Using PBEsol as implemented in Quantum ESPRESSO 7.5, we computed the band gap and formation energy of 18 crystals of space group C2. The table below summarizes these values. The mean atomic mass listed here is fixed by the formula and is therefore not an outcome of the calculations.

| crystal | band gap (eV) | formation energy (eV/atom) | mean atomic mass (u) |
|---|---|---|---|
| Sc2Cu2SeS3 | 1.1 | -1.1197 | 49.02 |
| In5As3N2 | 0.0 | -0.0420 | 82.69 |
| La2TaNbO8 | 3.7 | -3.2692 | 56.64 |
| K2Hg3Si2S8 | 1.6 | -0.7038 | 66.17 |
| Al3AsP2O12 | 4.5 | -2.4515 | 22.77 |
| Si2Ge5Sn2Pb | 0.0 | 0.0971 | 86.39 |
| TiNbSi3Ge | 0.0 | -0.6019 | 49.61 |
| Ti4GeSnO12 | 3.6 | -2.5050 | 31.93 |
| CsRbSnI3Br3 | 0.6 | -1.2456 | 106.39 |
| Ca2SiGeSn2O10 | 3.0 | -2.3875 | 36.14 |
| CrCdSi | 0.0 | 0.1988 | 64.16 |
| B5Sb2AsN2 | 0.8 | 0.2343 | 40.05 |
| Al8Ga2SbAs5P4 | 1.1 | -0.4097 | 48.78 |
| Al2B3N5 | 3.2 | -1.1868 | 15.64 |
| ZrSi3O8 | 5.3 | -2.9379 | 25.29 |
| NaCuH2O2 | 0.0 | -0.8756 | 20.09 |
| Al3Ga6In2SbP12 | 0.0 | -0.2893 | 50.93 |
| Zr2Hf2TaNbN6 | 0.0 | -1.7070 | 74.78 |

The formation energy and the band gap largely run against each other, so a higher formation energy mostly comes with a smaller band gap. Compare Al8Ga2SbAs5P4 with Zr2Hf2TaNbN6. The formation energy is higher for Al8Ga2SbAs5P4 (-0.4097 eV/atom against -1.7070 eV/atom), but the band gap of Al8Ga2SbAs5P4 is larger (1.1 eV against 0.0 eV). The highest formation energy in the table belongs to B5Sb2AsN2 (0.2343 eV/atom), and the lowest belongs to La2TaNbO8 (-3.2692 eV/atom). The 6 crystals that contain oxygen have a mean formation energy of -2.4045 eV/atom, while the others average -0.5646 eV/atom.